### Table of formation energy, band gap and mean nearest-neighbour distance for crystals of space group R-3m that contain nitrogen

Here are the formation energy, band gap and mean nearest-neighbour distance of 6 crystals of space group R-3m that contain nitrogen, as obtained from rSCAN calculations with VASP.

```json
[
  {"crystal": "Hf3Ge3N8", "formation energy (eV/atom)": -0.9009, "band gap (eV)": 0.0, "mean nearest-neighbour distance (Å)": 1.98},
  {"crystal": "RbTaN2", "formation energy (eV/atom)": -0.9321, "band gap (eV)": 1.3, "mean nearest-neighbour distance (Å)": 2.32},
  {"crystal": "Ge3Sn3N8", "formation energy (eV/atom)": 0.0370, "band gap (eV)": 0.9, "mean nearest-neighbour distance (Å)": 1.98},
  {"crystal": "Ba2NCl", "formation energy (eV/atom)": -1.5906, "band gap (eV)": 1.2, "mean nearest-neighbour distance (Å)": 2.92},
  {"crystal": "NaTaN2", "formation energy (eV/atom)": -1.1524, "band gap (eV)": 1.6, "mean nearest-neighbour distance (Å)": 2.20},
  {"crystal": "Si3Ge3N8", "formation energy (eV/atom)": -0.6512, "band gap (eV)": 3.1, "mean nearest-neighbour distance (Å)": 1.89}
]
```

In this table the formation energy and the band gap show no clear relation. The extremes of the band gap are Si3Ge3N8 at 3.1 eV and Hf3Ge3N8 at 0.0 eV.